The 13 point defects in crystals that contain aluminium in this table are compared by maximum atomic spin moment, change in volume per atom and distance to the site's neighbours. The calculations used PBEsol and were run in the unnamed code.

| crystal | crystal structure | defect | max. spin moment of an atom (μB) | change in volume (%) | mean distance to neighbours (Å) |
|---|---|---|---|---|---|
| AlGaCu2O4 | C2/m | Cd-doped, +2.4% biaxial strain in the (10-10) plane, cell of 32 atoms | 0.08 | 3.2 | 2.17 |
| Al4C3 | R-3m | Se-doped, cell of 49 atoms | 0.11 | 1.6 | 1.81 |
| Al2CuAsSe2 | I-4m2 | Sb-doped, cell of 30 atoms | 0.14 | 1.7 | 2.56 |
| YAlO3 | Pnma | Zn-doped, cell of 40 atoms | 0.14 | 1.6 | 2.02 |
| BaAl2O4 | P6_322 | 8.33% Pb | 0.18 | 2.4 | 2.13 |
| CaAl2O4 | P2_1/m | Pb-doped, cell of 28 atoms | 0.19 | 7.1 | 2.25 |
| Al3GaO6 | Cm | N-doped, cell of 40 atoms | 0.45 | 0.6 | 1.99 |
| TaAlCo2 | Heusler | Zr-doped, cell of 32 atoms | 0.96 | 0.7 | 2.61 |
| AlAs | zinc blende | Nb-doped, cell of 54 atoms | 1.17 | 0.6 | 2.52 |
| NbAl3 | I4/mmm | 11.1% Mn | 2.04 | -1.0 | 2.77 |
| Al4NiIr2Ru | R-3m | 3.57% Fe | 2.90 | -0.1 | 2.57 |
| Al2NiO4 | spinel | Fe-doped, cell of 28 atoms | 3.40 | 0.6 | 1.93 |
| MnAl2FeRh4 | P4/mmm | Ag-doped, cell of 32 atoms | 3.64 | 0.8 | 2.62 |

No crystal in the table exceeds the maximum atomic spin moment of Ag-doped MnAl2FeRh4, which is 3.64 μB, and none falls below that of Cd-doped AlGaCu2O4, which is 0.08 μB. With some exceptions, the crystals with larger maximum atomic spin moments are those with smaller changes in volume per atom.

Compare Pb-doped CaAl2O4 (maximum atomic spin moment 0.19 μB, change in volume per atom 7.1 %) with Se-doped Al4C3 (maximum atomic spin moment 0.11 μB, change in volume per atom 1.6 %). The maximum atomic spin moment is larger for Pb-doped CaAl2O4, but the change in volume per atom is larger, contrary to the tendency. Another exception is Ag-doped MnAl2FeRh4. Its maximum atomic spin moment of 3.64 μB is larger than the 0.45 μB of N-doped Al3GaO6, yet its change in volume per atom, 0.8 %, is larger than that of N-doped Al3GaO6 (0.6 %).